# Substitution energy and distance to the site's neighbours across a set of phosphorus-doped crystals

Calculated with PBE in VASP 6.6.1, the substitution energy and distance to the site's neighbours of 13 phosphorus-doped crystals are collected in the table below.

```
crystal,crystal structure,defect,substitution energy (eV),mean distance to neighbours (Å)
MgTe,Cmc2_1,"P-doped, +1.5% biaxial strain in the (10-10) plane, cell of 32 atoms",2.123,2.55
MgO,I4/mmm,"P-doped, −1.2% biaxial strain in the (001) plane, cell of 32 atoms",9.924,2.32
PtTeSe,P3m1,"P-doped, cell of 27 atoms",0.364,2.47
PdTeSe,P3m1,"P-doped, cell of 27 atoms",0.606,2.46
TaS2,–,"P-doped, sheet, cell of 36 atoms",1.892,2.47
Si7Ge,P-4m2,"P-doped, −3% biaxial strain in the (001) plane, cell of 32 atoms",0.154,2.34
TaNbC2,P-6m2,"P-doped, cell of 32 atoms",1.440,2.36
Si8Ge3Sn,P3m1,"P-doped, cell of 36 atoms",0.440,2.38
Mg2ZnCdO4,P4mm,"P-doped, cell of 32 atoms",4.025,2.50
PdPtTe2Se2,Pm,"P-doped, cell of 24 atoms",0.455,2.40
CdPt5As,P4/mmm,"P-doped, cell of 28 atoms",-0.698,2.46
Si3Ge2,Cm,"P-doped, cell of 30 atoms",0.420,2.39
Si7Sn,P-4m2,"P-doped, cell of 32 atoms",0.184,2.37
```

- Between the substitution energy and the distance to the site's neighbours, no clear relation can be seen in these results.
- Of all entries, P-doped MgO shows the highest substitution energy and P-doped CdPt5As the lowest, with 9.924 eV and -0.698 eV respectively.
- On average, the substitution energy is 5.357 eV for the 3 crystals that contain magnesium and 0.526 eV for the rest.

The defects are neutral, and their energies are for atoms exchanged with the pure elements.